Below are 8 crystals that contain oxygen. The band gap and effective electron mass shown for them are optB88-vdW results from SIESTA. One point on the geometry. The structures come from an earlier relaxation with PBE.

| crystal | band gap (eV) | electron mass (mₑ) |
|---|---|---|
| SrHf2PbO6 (I4mm) | 3.3 | 0.422 |
| Sc3InO6 (R3) | 3.8 | 0.609 |
| Ba3HfTi2O9 (P4/mmm) | 1.7 | 0.667 |
| La2LuAlO6 (P4/mmm) | 1.4 | 0.714 |
| La2YAlO6 (P4/mmm) | 1.9 | 0.787 |
| LiPb2IO6 (Fm-3m) | 2.0 | 0.792 |
| NaLiTa2O6 (R3) | 3.3 | 0.894 |
| LaLuSc2Al4O12 (C2/m) | 3.7 | 1.248 |

LaLuSc2Al4O12 has the largest effective electron mass here, 1.248 mₑ. SrHf2PbO6 has the smallest, 0.422 mₑ. Sorting by effective electron mass does not sort the band gap. The two look unrelated in this set of crystals.